For 15 crystals that contain arsenic, the effective hole mass and mean nearest-neighbour distance were calculated with MS2 in VASP 6.6.1. The values are given below.

| crystal | hole mass (mₑ) | mean nearest-neighbour distance (Å) |
|---|---|---|
| Sn3As4 (P-43m) | 0.4 | 2.643 |
| Al3Ga2Sb4As (Imm2) | 0.2 | 2.605 |
| Al2GaSb2As (P3m1) | 0.2 | 2.550 |
| AlGaSbAs (R3m) | 0.2 | 2.505 |
| Al3GaSb2As2 (Pm) | 0.3 | 2.504 |
| Al2AsP (R3m) | 0.3 | 2.391 |
| AlGaAsP (R3m) | 0.3 | 2.384 |
| Al3Ga2AsP4 (Imm2) | 0.3 | 2.375 |
| Al2BSb2As (P3m1) | 0.2 | 2.366 |
| CaAs2C (R-3m) | 0.3 | 2.084 |
| KAs4IO6 (P6/mmm) | 0.9 | 2.083 |
| KAs4BrO6 (P6/mmm) | 1.1 | 2.073 |
| KAs4ClO6 (P6/mmm) | 1.4 | 2.068 |
| SrAs2O6 (P-31m) | 3.4 | 1.925 |
| B6As (R-3m) | 0.6 | 1.778 |

A larger effective hole mass tends to go with a smaller mean nearest-neighbour distance, though not in every case. Sn3As4 and Al2BSb2As run against this. Sn3As4 has the larger effective hole mass (0.4 mₑ against 0.2 mₑ), but its mean nearest-neighbour distance, 2.643 Å, is larger than the 2.366 Å of Al2BSb2As. KAs4ClO6 2.068 Å, KAs4BrO6 2.073 Å, KAs4IO6 2.083 Å: one element moves down its group of the periodic table, and the mean nearest-neighbour distance increases each time. Sn3As4 has the largest mean nearest-neighbour distance (2.643 Å) and B6As the smallest mean nearest-neighbour distance (1.778 Å).